The band gaps of crystals of space group P-4m2

For 9 crystals of space group P-4m2, we calculated the band gaps with PBE, using FLEUR MaX-R8.1. The results are collected in the table below. The crystal structures had been relaxed with r2SCAN before these calculations. The mean atomic mass needs no calculation beyond the formula of each crystal.

```
crystal     mean atomic mass (u)  band gap (eV)
GaAlN2                     31.18            2.9
ScNbO4                     33.64            1.9
YNbO4                      40.97            1.7
LaNbO4                     49.30            1.4
Li4Ag2BiSb                 71.78            0.0
HfMoC2                     74.62            0.0
In2AsN                     79.64            0.0
ZnCdSe2                    83.93            0.8
In2SbN                     91.35            0.0
```

The band gap drops steadily along ScNbO4 1.9 eV, YNbO4 1.7 eV, LaNbO4 1.4 eV, as one element is replaced by the next one down its group. Crystals with a higher mean atomic mass mostly show a smaller band gap, although not every pair need follow this. One exception is given by ZnCdSe2 and Li4Ag2BiSb: the mean atomic mass is higher for ZnCdSe2 (83.93 u) than for Li4Ag2BiSb (71.78 u), while the band gap is larger for ZnCdSe2 (0.8 eV) than for Li4Ag2BiSb (0.0 eV).